**Computed maximum shift of a host atom and defect formation energy of selected nitrogen interstitials**

We report calculated maximum shift of a host atom and defect formation energy for 10 nitrogen interstitials. Calculations used PBE in the unnamed code.

\begin{tabular}{lrrrr}
\hline
crystal & crystal structure & defect & max. shift of a host atom (Å) & defect formation energy (eV) \\
\hline
Zr3CN2 & C2/m & N interstitial, cell of 25 atoms & 0.20 & 2.54 \\
Sc3Al2InN6 & P4mm & N interstitial, cell of 49 atoms & 0.26 & 5.78 \\
W2B & I4/mcm & N interstitial, −2\% biaxial strain in the (001) plane, cell of 25 atoms & 0.26 & 2.74 \\
ZrSi2 & Fddd & N interstitial, cell of 37 atoms & 0.28 & 0.23 \\
Zr3Hf2N5 & R-3m & N interstitial, cell of 31 atoms & 0.32 & 2.90 \\
TaW & Cmmm & N interstitial, cell of 33 atoms & 0.33 & -0.92 \\
RuWN2 & P3m1 & N interstitial, cell of 33 atoms & 0.50 & 4.83 \\
Sc3AlN4 & I4/mmm & N interstitial, cell of 33 atoms & 0.61 & 2.82 \\
YSc3AlN5 & R3m & N interstitial, cell of 31 atoms & 0.65 & 2.69 \\
NiS & NiAs type & N interstitial, cell of 37 atoms & 0.74 & 2.35 \\
\hline
\end{tabular}

Defect formation energy and maximum shift of a host atom show no systematic correlation here. Defect formation energy is almost the same for the N interstitial in W2B and the N interstitial in YSc3AlN5 (2.74 eV, 2.69 eV), whereas their maximum shift of a host atom values are 0.26 Å and 0.65 Å. The maximum shift of a host atom averages 0.27 Å over the 3 entries that contain zirconium and 0.48 Å over all other entries. The maximum shift of a host atom of the N interstitial in NiS, 0.74 Å, is the maximum of the set. The minimum, 0.20 Å, belongs to the N interstitial in Zr3CN2. Defects are treated in the neutral charge state. Formation energies are given relative to the pure elements as reservoirs.